Crystals that contain zinc: band gaps

We calculated the band gaps of 18 crystals that contain zinc. The method was PBE+D3(BJ), and the program was GPAW 26.7.0. Structural relaxation was done separately, using PBE. The mean atomic mass is given for reference. It is obtained from the formula, not from the calculations.

| crystal | structure | mean atomic mass (u) | band gap (eV) |
|---|---|---|---|
| Zn2CdHgTe4 | P-42m | 119.3 | 0.3 |
| ZnCdTe2 | P3m1 | 108.2 | 0.6 |
| ZnPb4Se4S4 | R3m | 102.9 | 0.0 |
| Cs2ZnPbBr6 | I4/m | 101.8 | 1.8 |
| Cs2ZnSnBr6 | I4/m | 92.9 | 1.1 |
| Cs2SrZnBr6 | I4/m | 89.8 | 2.8 |
| CeZnCu | Imm2 | 89.7 | 0.0 |
| Cs2CaZnBr6 | Fm-3m | 85.1 | 2.5 |
| ZnCdSe2 | P3m1 | 83.9 | 0.6 |
| MgZnCd2Se4 | Pc | 78.8 | 1.0 |
| ZnCd3Se2S2 | Fmm2 | 78.1 | 0.8 |
| ZnBe2CdTeSe3 | Pmm2 | 70.0 | 1.0 |
| Zn2Be2TeSe3 | Pmm2 | 64.2 | 1.5 |
| Zn3P2 | P4_2/nmc | 51.6 | 0.3 |
| ZnCdSnO4 | Pmma | 51.5 | 0.4 |
| ZnS | wurtzite | 48.7 | 2.1 |
| ZnTeO4 | Pnma | 42.8 | 1.1 |
| ZnO | P4_2/mnm | 40.7 | 0.7 |

In mean atomic mass, Cs2SrZnBr6 and CeZnCu are almost the same, with 89.8 u and 89.7 u. In band gap, they differ markedly, with 2.8 eV and 0.0 eV. Within this set, the band gap does not follow the mean atomic mass in any evident way. The 4 crystals that contain bromine have a mean band gap of 2.0 eV. For the others, the mean is 0.7 eV.